For each of 10 point defects in crystals that contain selenium the table gives distance to the site's neighbours, change in volume per atom and substitution energy from PBEsol calculations run in the unnamed plane-wave code.

\begin{tabular}{lrrrrr}
\hline
crystal & crystal structure & defect & mean distance to neighbours (Å) & change in volume (\%) & substitution energy (eV) \\
\hline
Ge2Sn4Te3Se3 & Pm & Au-doped, cell of 24 atoms & 2.931 & -1.8 & 0.5 \\
Cd3Hg3Te4Se2 & Cm & Ag-doped, cell of 24 atoms & 2.704 & -1.3 & 0.6 \\
Mg2ZnCdSe4 & I-42m & S-doped, cell of 32 atoms & 2.457 & -0.9 & -0.3 \\
GaInSe3 & R32 & Al-doped, cell of 30 atoms & 2.575 & -0.3 & -1.0 \\
Zn5Cd2Se2S5 & R3m & Sb-doped, cell of 42 atoms & 2.653 & 1.6 & 3.0 \\
Ti3Se4 & P6\_3/m & Zr-doped, cell of 28 atoms & 2.646 & 1.7 & -0.2 \\
GaCuHg2Se4 & I-4 & Sn-doped, cell of 40 atoms & 2.649 & 1.8 & 1.1 \\
Mg2Zn2HgSe5 & I-4m2 & I-doped, cell of 50 atoms & 2.919 & 2.0 & 1.3 \\
Cd2TeSe & P3m1 & Bi-doped, cell of 32 atoms & 2.973 & 2.2 & 1.9 \\
Mg3Zn3SeS5 & P3m1 & Sb-doped, cell of 48 atoms & 2.704 & 2.5 & 3.3 \\
\hline
\end{tabular}

On the whole, the change in volume per atom is larger for crystals whose substitution energy is higher. Not every pair fits. Although the substitution energy of Au-doped Ge2Sn4Te3Se3 is higher than that of Al-doped GaInSe3 (0.5 eV, -1.0 eV), its change in volume per atom, -1.8 %, is smaller than the -0.3 % of Al-doped GaInSe3. The same deviation occurs for Ag-doped Cd3Hg3Te4Se2 and Zr-doped Ti3Se4. With 0.6 eV against -0.2 eV, Ag-doped Cd3Hg3Te4Se2 has the higher substitution energy, yet its change in volume per atom of -1.3 % is smaller than the 1.7 % of Zr-doped Ti3Se4. Mean substitution energy: 1.8 eV for the 4 crystals that contain zinc, 0.5 eV for the remaining ones. No crystal in the table exceeds Sb-doped Mg3Zn3SeS5 in substitution energy (3.3 eV), and none falls below Al-doped GaInSe3 (-1.0 eV).

The defects are neutral, and their energies are for atoms exchanged with the pure elements.